### Surface energy and mean nearest-neighbour distance of films that contain arsenic

Here we have 9 films that contain arsenic, and for each one the table lists the surface energy and mean nearest-neighbour distance, all calculated with PET-OMAD-S in UPET 0.3.1.

| crystal | crystal structure | film | surface energy (J/m²) | mean nearest-neighbour distance (Å) |
|---|---|---|---|---|
| Ga3SbAs2(11-20) | P3m1 | 4.1 Å | 0.486 | 2.4461 |
| Nb4As3P(010) | Cm | 8.5 Å | 2.452 | 2.5131 |
| AlCdAsSe(11-20) | R3m | 4.1 Å | 0.453 | 2.4377 |
| CaZn2As2(11-20) | P-3m1 | 8.4 Å | 0.714 | 2.5538 |
| In3As2N(100) | Imm2 | 4.0 Å | 0.482 | 2.2514 |
| GaInAsP(11-20) | P3m1 | 4.1 Å | 0.542 | 2.3830 |
| TiAsTe(100) | Immm | 3.5 Å | 0.854 | 2.5307 |
| AlGa2SbAs2(100) | Pmn2_1 | 8.2 Å | 0.613 | 2.4738 |
| GaTlAsP(11-20) | P3m1 | 4.1 Å | 0.372 | 2.3967 |

There's a trend here: go to a larger mean nearest-neighbour distance and the surface energy tends to be higher too. One exception is AlCdAsSe(11-20) against GaInAsP(11-20): AlCdAsSe(11-20) has the larger mean nearest-neighbour distance (2.4377 Å against 2.3830 Å), yet its surface energy is lower, 0.453 J/m² against 0.542 J/m².